The Fermi velocity and formation energy of 10 crystals of space group Pmm2 were determined by PBE calculations in GPAW 26.7.0 and are presented below.

```
crystal   mean Fermi velocity (×10⁵ m/s)  formation energy (eV/atom)
Zn3In                             11.342                        0.11
MnNi2Au                            2.415                        0.03
TiTaCo2                            2.602                       −0.26
LuTiNbAl                           2.376                        0.01
CrMoN2                             3.398                       −0.37
TiVCo2                             2.315                       −0.22
CuIrW2                             3.945                        0.02
CdAg2Pb                            8.829                        0.05
Zn3Cd                             10.987                        0.07
BSi2N                              8.103                        0.05
```

The highest formation energy in the table, 0.11 eV/atom, belongs to Zn3In, and the lowest, −0.37 eV/atom, to CrMoN2. A higher Fermi velocity is, for the most part, accompanied by a higher formation energy.

A counterexample is given by CrMoN2 and LuTiNbAl. With a Fermi velocity of 3.398 ×10⁵ m/s, CrMoN2 exceeds LuTiNbAl (2.376 ×10⁵ m/s) in this respect, but its formation energy, −0.37 eV/atom, is lower than the 0.01 eV/atom found for LuTiNbAl. Averaged over the 3 crystals that contain titanium, the formation energy is −0.16 eV/atom. The other crystals average −0.01 eV/atom.